# Data on films with (11-20) faces: surface energy, work function and mean nearest-neighbour distance

This table collects the calculated surface energy, work function and mean nearest-neighbour distance of 10 films with (11-20) faces. All values come from PBEsol calculations carried out in GPAW.

```
crystal            crystal structure   film  surface energy (J/m²)  work function (eV)  mean nearest-neighbour distance (Å)
ZrHfC2(11-20)                   R-3m  6.6 Å                  3.621                3.23                                 2.16
Ba2AuPtAs2(11-20)              P-6m2  8.8 Å                  0.803                3.43                                 2.72
NaCoO2(11-20)                   R-3m  4.3 Å                  1.692                3.46                                 1.96
Ta2C(11-20)                CdI2 type  7.7 Å                  3.800                3.68                                 2.12
TaVC(11-20)                     P3m1  4.5 Å                  3.614                3.77                                 2.01
AuSn(11-20)                NiAs type  6.5 Å                  0.829                4.43                                 2.80
Al2Cu(11-20)               CdI2 type  5.7 Å                  1.236                4.46                                 2.47
NbInSi2(11-20)                   R3m  6.9 Å                  1.130                4.56                                 2.55
SiGe2Pb(11-20)                   R3m  6.3 Å                  0.663                4.75                                 2.53
Co2NiSiGe(11-20)                P3m1  7.6 Å                  2.001                4.90                                 2.31
```

- The highest surface energy in the table belongs to Ta2C(11-20), at 3.800 J/m², and the lowest to SiGe2Pb(11-20), at 0.663 J/m².
- Crystals with a larger mean nearest-neighbour distance tend to have a lower surface energy.
- ZrHfC2(11-20) is an exception: its mean nearest-neighbour distance is larger than that of NaCoO2(11-20) (2.16 Å against 1.96 Å), yet its surface energy is higher (3.621 J/m² against 1.692 J/m²).
- The comparison of AuSn(11-20) with SiGe2Pb(11-20) gives a further exception. The mean nearest-neighbour distance is 2.80 Å for AuSn(11-20) and 2.53 Å for SiGe2Pb(11-20), so AuSn(11-20) has the larger mean nearest-neighbour distance, yet its surface energy of 0.829 J/m² is higher than the value of 0.663 J/m² for SiGe2Pb(11-20).